I ran SevenNet-l3i5 calculations in SevenNet for 8 crystals that contain scandium, and the table collects the resulting Young's modulus and minimum optical phonon frequency.

```
crystal,Young's modulus (GPa),min. optical phonon at Γ (cm⁻¹)
Y2Sc3N5 (R-3m),290.21,94.95
ScAl5N6 (R3),238.13,182.75
YScAl2O6 (P-3m1),220.44,118.44
LuScAl2O6 (P2_1/c),172.06,-99.52
Sc2TaNbO8 (C2),136.81,98.16
La3ScO6 (R3),117.31,106.72
ScVCu2 (P4/mmm),110.45,144.63
Sc3Tl (Cu3Au type),53.65,90.42
```

Of all the entries, ScAl5N6 comes out with the highest minimum optical phonon frequency (182.75 cm⁻¹) and LuScAl2O6 with the lowest (−99.52 cm⁻¹). In this table there is no clear relation between the Young's modulus and the minimum optical phonon frequency. Averaged over the 4 entries that contain oxygen, the minimum optical phonon frequency is 55.95 cm⁻¹, compared with 128.19 cm⁻¹ for the remaining ones.

A quick note on reading the phonon table: imaginary frequencies are listed as negative numbers, and any one of them means the structure isn't stable in this form. Keep in mind that these results say nothing about whether each crystal can be made. Some of them exist only on paper.